### Exercise: minimum direct gaps for crystals of two elements

The minimum direct gaps of 13 crystals of two elements were calculated with PW91. The program was GPAW 26.7.0. The results are in the table. The crystal structures were relaxed beforehand with LDA. Note the mean atomic mass column. It is taken from the formula, not from the calculations.

| crystal | structure | mean atomic mass (u) | minimum direct gap (eV) |
|---|---|---|---|
| FeSe2 | Pnnm | 71.26 | 1.010 |
| HfO2 | Pca2_1 | 70.16 | 4.698 |
| HfO2 | fluorite | 70.16 | 3.922 |
| HfO2 | P4_2/nmc | 70.16 | 4.824 |
| HfO2 | P2_1/c | 70.16 | 4.185 |
| Ta2O5 | Cm | 63.13 | 3.269 |
| ZrO2 | P4_2/nmc | 41.07 | 4.002 |
| ZrO2 | fluorite | 41.07 | 3.784 |
| GeO2 | Fd-3m | 34.88 | 3.094 |
| GeO2 | P3_221 | 34.88 | 3.672 |
| GeO2 | rutile | 34.88 | 1.870 |
| GeO2 | P4_12_12 | 34.88 | 3.588 |
| SiO2 | P3_221 | 20.03 | 6.497 |

The minimum direct gap ranges from 1.010 eV for FeSe2 to 6.497 eV for SiO2. The minimum direct gap and the mean atomic mass show no clear relation in this table.